Calculated here with PBE in the unnamed plane-wave code: minimum optical phonon frequency, density and minimum direct gap of 15 crystals that contain silicon, one row per crystal. The mean atomic mass follows from the formula alone and is not an output of the runs.

```
crystal,min. optical phonon at Γ (cm⁻¹),mean atomic mass (u),density (g/cm³),minimum direct gap (eV)
HfPtSi (half-Heusler),177.01,133.89,11.7,2.138
Cs2BaSi4 (Ima2),-31.50,73.64,3.4,1.271
SiGe (Cm),60.88,50.36,3.8,0.532
Cd2SiO4 (Pbam),80.17,45.27,6.7,0.954
HfSiO4 (C2/m),-109.74,45.10,6.5,4.290
BaLi2Si4 (Ima2),-47.94,37.65,2.7,1.019
CdSi2SnO7 (C2),44.56,36.30,4.9,2.816
SiGe2SnO8 (Pmmm),95.38,35.00,5.8,1.267
Si7Ge (Pmm2),108.33,33.65,2.7,0.703
ZrSiO4 (P2/c),-103.24,30.55,4.4,3.818
ZnSiO3 (Pmn2_1),-58.83,28.29,3.3,2.636
Si2SnCO8 (Cmmm),-531.33,26.24,4.7,1.945
Li2MgSiS4 (Pmn2_1),83.32,24.31,2.0,3.351
Si3N4 (P31c),194.17,20.04,3.1,4.722
SiO2 (C222_1),35.47,20.03,2.1,5.544
```

At the top of the range sits Si3N4, with a minimum optical phonon frequency of 194.17 cm⁻¹. Si2SnCO8 is at the bottom with −531.33 cm⁻¹. Across these crystals, minimum direct gap and minimum optical phonon frequency do not follow each other in any evident way. Imaginary frequencies are written as negative numbers in the phonon table. Any one of them shows that the structure is unstable in this form.